The table below gives calculated effective hole mass, minimum optical phonon frequency, shear modulus and band gap for 8 crystals that contain arsenic, obtained with PBE+D3(BJ) as implemented in the unnamed code.

| crystal | structure | hole mass (mₑ) | min. optical phonon at Γ (cm⁻¹) | shear modulus (GPa) | band gap (eV) |
|---|---|---|---|---|---|
| As4S3O3 | C2 | 1.8 | 34 | 8.7 | 2.1 |
| LuTlAsCl | R3m | 0.8 | 53 | 13.5 | 1.7 |
| LiAsI4 | C2/m | 0.9 | 45 | 10.4 | 1.4 |
| As2S3 | C2/m | 0.4 | 62 | 24.9 | 0.9 |
| CaAsTe3 | R-3 | 0.4 | 24 | 11.2 | 0.8 |
| As2Se3 | C2/m | 0.3 | 53 | 25.3 | 0.5 |
| TiAsCl | P3m1 | 1.6 | 139 | 23.6 | 0.5 |
| SiGe5AsP5 | Cm | 0.3 | 74 | 35.5 | 0.3 |

The values of minimum optical phonon frequency span from 24 cm⁻¹ (CaAsTe3) up to 139 cm⁻¹ (TiAsCl). On the whole, minimum optical phonon frequency and shear modulus rise together: where the minimum optical phonon frequency is higher, the shear modulus tends to be higher as well. One counter-example is TiAsCl, whose minimum optical phonon frequency of 139 cm⁻¹ is higher than the 53 cm⁻¹ of As2Se3. Even so, its shear modulus is lower, at 23.6 GPa compared with 25.3 GPa.